Band gap and effective hole mass across crystals that contain oxygen

Calculations with TPSS in VASP gave the band gap and effective hole mass listed here. The table holds 10 crystals that contain oxygen. The structures used here come from an earlier relaxation with PBEsol. Unlike the other columns, the mean atomic mass is not computed. The formula gives it.

| crystal | band gap (eV) | hole mass (mₑ) | mean atomic mass (u) |
|---|---|---|---|
| Mg2GeH2O5 (Imm2) | 4.02 | 5.927 | 20.3 |
| Lu2TaNbO8 (P2) | 3.62 | 1.713 | 62.6 |
| LaLuTaNbO8 (P2) | 3.61 | 1.910 | 59.6 |
| Zr3SnO8 (R-3) | 3.50 | 3.178 | 43.4 |
| La2SeO2 (P-3m1) | 2.55 | 0.957 | 77.8 |
| HfSi2SnO8 (Pm) | 2.52 | 1.670 | 40.1 |
| Y3BiSe2O4 (Amm2) | 1.85 | 0.672 | 69.8 |
| BaV2Ni2O8 (R-3) | 1.43 | 3.450 | 37.3 |
| SnTeO4 (Cmmm) | 0.64 | 0.608 | 51.7 |
| GeTeO4 (Cmmm) | 0.50 | 0.552 | 44.0 |

Mg2GeH2O5 has the largest band gap, at 4.02 eV. GeTeO4 has the smallest, at 0.50 eV. Crystals with a larger effective hole mass mostly have a larger band gap as well. BaV2Ni2O8 and Lu2TaNbO8 are one exception. The effective hole mass of BaV2Ni2O8 is larger (3.450 mₑ against 1.713 mₑ). But its band gap is smaller (1.43 eV against 3.62 eV).